Calculated values of volume per atom and density for crystals of space group F-43m

For 11 crystals of space group F-43m, the volume per atom and density were calculated with SevenNet-l3i5 using SevenNet. The results are given in the table below.

| crystal | volume per atom (Å³) | density (g/cm³) |
|---|---|---|
| LiBeCuIr | 11.008 | 10.25 |
| CoNi2Cu | 11.003 | 9.05 |
| CaNdTaZnO6 | 12.818 | 6.82 |
| CaZrRuPbO6 | 13.444 | 6.62 |
| BaNaLaTeO6 | 14.162 | 6.13 |
| Ga8AsN7 | 12.927 | 5.87 |
| KCaZrNbO6 | 13.907 | 4.29 |
| MgAl4CuO8 | 9.759 | 3.94 |
| CsLiMoO4 | 22.508 | 3.16 |
| HgSO4 | 26.320 | 3.12 |
| CsClO4 | 21.967 | 2.93 |

On the whole, the volume per atom and the density moved in opposite directions: crystals whose volume per atom was larger mostly had a lower density. Compared with MgAl4CuO8, CaZrRuPbO6 had a larger volume per atom (13.444 Å³ against 9.759 Å³) but a higher density (6.62 g/cm³ against 3.94 g/cm³), contrary to the trend. Although CaZrRuPbO6 has the larger volume per atom, it is the denser of the two because its atoms are heavier on average, with a mean atomic mass of 53.56 u against 23.13 u for MgAl4CuO8. Not all of the crystals considered here are known to be accessible in practice, since some exist only on paper, and calculations of this kind do not settle the question.